## Calculated bulk modulus, lattice parameter c and elastic constant C13 for crystals with the rutile structure

The table below lists the bulk modulus, lattice parameter c and elastic constant C13 of 11 crystals with the rutile structure, calculated with MACE-MPA-0 in MACE.

```
crystal,bulk modulus (GPa),c (Å),C13 (GPa)
SiO2,281,2.698,193
IrO2,256,3.204,193
NbO2,230,2.951,191
RuO2,227,3.109,204
HfO2,211,3.225,148
VO2,210,3.025,170
Ti2N,206,3.023,128
GeO2,204,2.909,146
TiO2,199,2.967,139
SnO2,174,3.227,130
MgF2,87,3.101,53
```

We can see a general tendency here: where the elastic constant C13 is higher, the bulk modulus is mostly higher as well. Looking closely, TiO2 and Ti2N do not fit the pattern. The elastic constant C13 is 139 GPa for TiO2 and 128 GPa for Ti2N, while the bulk modulus is 199 GPa for TiO2 and 206 GPa for Ti2N, so the bulk modulus of TiO2 is lower. Of the crystals in the table, RuO2 has the highest elastic constant C13, 204 GPa, and MgF2 the lowest, 53 GPa. Along SiO2 193 GPa, GeO2 146 GPa, SnO2 130 GPa, where only one element changes and it descends its group, the elastic constant C13 decreases at every step.